# Band gaps of crystals with the antifluorite structure

For 6 crystals with the antifluorite structure, the band gaps were calculated with HSE06 using PySCF 2.15.1, and the results are given below. These calculations started from structures that had already been relaxed with r2SCAN. The mean atomic mass was not a result of the calculations. It followed directly from the formula.

\begin{tabular}{lrr}
\hline
crystal & mean atomic mass (u) & band gap (eV) \\
\hline
Na2Se & 42 & 2.8 \\
Rb2S & 68 & 3.0 \\
K2Te & 69 & 2.8 \\
Rb2Se & 83 & 2.8 \\
Ag2Se & 98 & 0.0 \\
Rb2Te & 100 & 2.6 \\
\hline
\end{tabular}

Of all entries, the band gap of Rb2S was largest (3.0 eV), and that of Ag2Se was smallest (0.0 eV). Band gap and mean atomic mass tended to move in opposite directions: where the band gap was larger, the mean atomic mass was mostly lower. One exception was Rb2S: its band gap was larger than that of Na2Se (3.0 eV against 2.8 eV), yet its mean atomic mass was higher (68 u against 42 u). For Rb2S 3.0 eV, Rb2Se 2.8 eV, Rb2Te 2.6 eV, in which one element moved down its group, the band gap went down at every step.